This table holds mean nearest-neighbour distance, elastic constant C13 and Poisson's ratio for 9 crystals of four elements, all calculated in MACE at the MACE-MPA-0+D3(BJ) level.

| crystal | mean nearest-neighbour distance (Å) | C13 (GPa) | Poisson's ratio |
|---|---|---|---|
| Mg3ZnSi2O8 (P-3m1) | 1.7780 | 65 | 0.3243 |
| ScTiTaO6 (P4_2nm) | 1.9831 | 138 | 0.3005 |
| MgZn3CdO5 (R3m) | 1.9986 | 82 | 0.3677 |
| BaHfAl2O6 (P4/mmm) | 2.0048 | 109 | 0.2804 |
| GePbCO (P3m1) | 2.0415 | 62 | 0.3750 |
| WMo3TeS7 (P3m1) | 2.4369 | 10 | 0.2535 |
| Au2HgSiTe4 (I-42m) | 2.6316 | 45 | 0.4167 |
| BiAsTe2S (R3m) | 2.8819 | 9 | 0.2059 |
| Bi2Sb2Te5Se (R3m) | 3.0407 | 28 | 0.2908 |

The table shows elastic constant C13 falling as mean nearest-neighbour distance rises. Crystals with a larger mean nearest-neighbour distance mostly have a lower elastic constant C13. An exception: BaHfAl2O6 has a larger mean nearest-neighbour distance than Mg3ZnSi2O8 (2.0048 Å, 1.7780 Å), while its elastic constant C13 of 109 GPa is higher than the 65 GPa of Mg3ZnSi2O8. The mean nearest-neighbour distance of ScTiTaO6 and MgZn3CdO5 is almost equal, 1.9831 Å and 1.9986 Å. Their elastic constant C13 differs clearly: 138 GPa against 82 GPa.